Crystals of space group I-42m compared by transverse speed of sound, formation energy, elastic constant C33 and elastic constant C11

Each row is one of 14 crystals of space group I-42m. The columns give transverse speed of sound, formation energy, elastic constant C33 and elastic constant C11. Every value was calculated with PBEsol, using VASP 6.6.1.

```
crystal     transverse speed of sound (km/s)  formation energy (eV/atom)  C33 (GPa)  C11 (GPa)
Mg2GaAgSe4                               1.9                      -0.809         63       67.8
Li3PO4                                   4.2                      -2.471        110      122.0
Mg2GaCuSe4                               2.1                      -0.810         78       72.2
Li2HgSiTe4                               1.4                      -0.417         35       42.8
Zn3CdO4                                  2.3                      -1.353        149      157.0
K3TaO8                                   2.0                      -1.520         45       85.5
In4SbP3                                  2.4                      -0.145         84       84.5
In4GeSb2Te                               1.9                      -0.085         60       59.2
Cu2ZnSnSe4                               2.1                      -0.366         87       85.8
NbCu3S4                                  1.9                      -0.544        109      107.5
NbCu3Se4                                 1.4                      -0.311         91       88.0
InB3P4                                   4.9                      -0.089        227      225.4
Mg2AlAgSe4                               2.0                      -0.898         64       68.3
Ca2InAgSe4                               1.0                      -1.017         49       45.1
```

- For transverse speed of sound, InB3P4 leads with 4.9 km/s. Ca2InAgSe4 comes last with 1.0 km/s.
- Sorting by elastic constant C11 roughly sorts by transverse speed of sound too. The crystals with a higher elastic constant C11 mostly show a higher transverse speed of sound.
- Compare NbCu3Se4 with Mg2AlAgSe4. The elastic constant C11 of NbCu3Se4 is higher, at 88.0 GPa against 68.3 GPa. The transverse speed of sound of NbCu3Se4 is lower, at 1.4 km/s against 2.0 km/s. This breaks the trend.
- NbCu3S4 and Mg2GaCuSe4 form another exception. NbCu3S4 has the higher elastic constant C11, at 107.5 GPa against 72.2 GPa. Yet its transverse speed of sound is lower, at 1.9 km/s against 2.1 km/s.